Maximum gap near the Fermi level and maximum atomic spin moment in a set of tungsten-doped crystals

Here are 15 tungsten-doped crystals. The columns show maximum gap near the Fermi level and maximum atomic spin moment. These are calculated values. The method is r2SCAN, and the program is VASP.

| crystal | crystal structure | defect | max. gap near the Fermi level (eV) | max. spin moment of an atom (μB) |
|---|---|---|---|---|
| PbTe | rock salt | W-doped, cell of 32 atoms | 0.4 | 2.46 |
| HfVO4 | Pmn2_1 | W-doped, cell of 24 atoms | 0.9 | 1.67 |
| Nb2Cu3O8 | P-1 | W-doped, cell of 26 atoms | 1.0 | 0.64 |
| MgSe | zinc blende | W-doped, cell of 54 atoms | 1.5 | 2.62 |
| LiV2O5 | Pnma | W-doped, cell of 32 atoms | 1.7 | 1.64 |
| Ba2TaBiO6 | R-3 | W-doped, cell of 40 atoms | 1.8 | 0.70 |
| LiNbCl6 | R-3 | W-doped, cell of 32 atoms | 1.9 | 0.77 |
| BiVO4 | I4_1/a | W-doped, cell of 24 atoms | 2.2 | 0.44 |
| TaVO5 | Pnma | W-doped, cell of 28 atoms | 2.3 | 0.34 |
| ZrO2 | P4_2/nmc | W-doped, cell of 24 atoms | 2.6 | 1.54 |
| YVO4 | I4_1/a | W-doped, cell of 24 atoms | 2.9 | 0.45 |
| LuYTa2O8 | C2 | W-doped, cell of 24 atoms | 3.0 | 0.74 |
| NbInO4 | P2/c | W-doped, cell of 24 atoms | 3.2 | 0.67 |
| LiIO3 | P6_3 | W-doped, cell of 30 atoms | 3.6 | 0.20 |
| RbReO4 | I4_1/a | W-doped, cell of 48 atoms | 4.2 | 0.23 |

Among these crystals, W-doped MgSe has the largest maximum atomic spin moment. W-doped LiIO3 has the smallest one. There is an inverse trend here. Where the maximum atomic spin moment is larger, the maximum gap near the Fermi level is mostly smaller.

Not every pair fits. W-doped ZrO2 has the larger maximum atomic spin moment, 1.54 μB compared with 0.64 μB for W-doped Nb2Cu3O8. Its maximum gap near the Fermi level, 2.6 eV, is larger than the 1.0 eV of W-doped Nb2Cu3O8. Group the crystals by whether they contain oxygen. The 12 that do average 0.77 μB in maximum atomic spin moment. The others average 1.95 μB.